## Density of states near the Fermi level and Fermi velocity of crystals with the fcc structure

Below are 9 crystals with the fcc structure with their density of states near the Fermi level and Fermi velocity. We computed them with PBEsol, using GPAW. The structures were relaxed beforehand with PBE.

| crystal | DOS within 0.2 eV of the Fermi level (states/eV per atom) | mean Fermi velocity (×10⁵ m/s) |
|---|---|---|
| In | 0.46 | 14.1 |
| Ag | 0.28 | 13.9 |
| Au | 0.29 | 13.2 |
| Mg | 0.47 | 11.4 |
| Cu | 0.31 | 10.8 |
| Nb | 1.52 | 5.0 |
| Pt | 1.88 | 4.1 |
| Ni | 1.71 | 2.8 |
| Pd | 2.26 | 2.8 |

The Fermi velocity and the density of states near the Fermi level mostly run against each other: a higher Fermi velocity usually means a lower density of states near the Fermi level. The trend fails for In and Au. In has the higher Fermi velocity of the two, 14.1 ×10⁵ m/s against 13.2 ×10⁵ m/s. Still, its density of states near the Fermi level is higher, at 0.46 states/eV per atom against 0.29 states/eV per atom.